Let's look at 6 crystals of space group Immm that contain copper. We use LAMMPS with EAM to calculate their lattice parameter a, lattice parameter b and Young's modulus, and the table sums them up.

| crystal | a (Å) | b (Å) | Young's modulus (GPa) |
|---|---|---|---|
| Co2NiCu2 | 2.514 | 3.5796 | 176 |
| Ni2Cu3 | 2.512 | 3.6173 | 161 |
| AlCu2Ag2 | 2.787 | 3.8916 | 87 |
| Co2Ni2Cu | 2.506 | 3.5506 | 189 |
| Fe2NiCu2 | 2.525 | 3.6484 | 115 |
| Co2Cu3 | 2.533 | 3.5776 | 150 |

AlCu2Ag2 has the largest lattice parameter a in the table, 2.787 Å, and Co2Ni2Cu has the smallest, 2.506 Å. If we compare any two crystals, the one with the larger lattice parameter a most often has the lower Young's modulus.

Not every pair follows it. Co2NiCu2 has a lattice parameter a of 2.514 Å and Ni2Cu3 one of 2.512 Å, but the Young's modulus of Co2NiCu2 is 176 GPa, which is higher than the 161 GPa of Ni2Cu3. The lattice parameter a doesn't separate Co2NiCu2 from Fe2NiCu2 (2.514 Å against 2.525 Å), but the Young's modulus does: 176 GPa against 115 GPa.